Crystals that contain silver, density and volume per atom

Table of density and volume per atom for 16 crystals that contain silver. The calculations were done in GPAW 26.7.0 with LDA.

| crystal | structure | density (g/cm³) | volume per atom (Å³) |
|---|---|---|---|
| AgIr3 | Cu3Au type | 19.927 | 14.26 |
| AgPt | P-3m1 | 16.506 | 15.24 |
| Zn2AgAu | Heusler | 12.311 | 14.69 |
| Ag3Pd | Cu3Au type | 11.532 | 15.48 |
| AgAuSb2 | Cmmm | 10.652 | 21.37 |
| MgAg3 | Cu3Au type | 8.860 | 16.30 |
| Ag2Se | Cmce | 8.690 | 18.77 |
| LiAg2Sb | Heusler | 8.123 | 17.60 |
| LaAg | CsCl type | 8.030 | 25.52 |
| Ag2Cl | CdI2 type | 7.955 | 17.48 |
| Ag2Se | Cmcm | 7.893 | 20.67 |
| AgF | rock salt | 7.661 | 13.75 |
| Mg2Ag2BiSb | P-4m2 | 7.301 | 22.56 |
| MgAgSb | half-Heusler | 6.462 | 21.75 |
| YAgTe2 | I-42d | 5.497 | 34.13 |
| LiIn2AgS4 | I-4 | 4.402 | 22.29 |

Of all crystals in the table, YAgTe2 has the largest volume per atom (34.13 Å³) and AgF the smallest volume per atom (13.75 Å³). Roughly speaking, density runs against volume per atom: a larger volume per atom mostly goes with a lower density. AgAuSb2 and AgF don't fit this. The volume per atom of AgAuSb2 is larger (21.37 Å³ vs. 13.75 Å³), but its density of 10.652 g/cm³ is higher than the 7.661 g/cm³ of AgF. Why is AgAuSb2 denser than AgF when its volume per atom is larger? Its atoms weigh more on average, 137.09 u against 63.43 u, and density is simply mean atomic mass divided by volume per atom.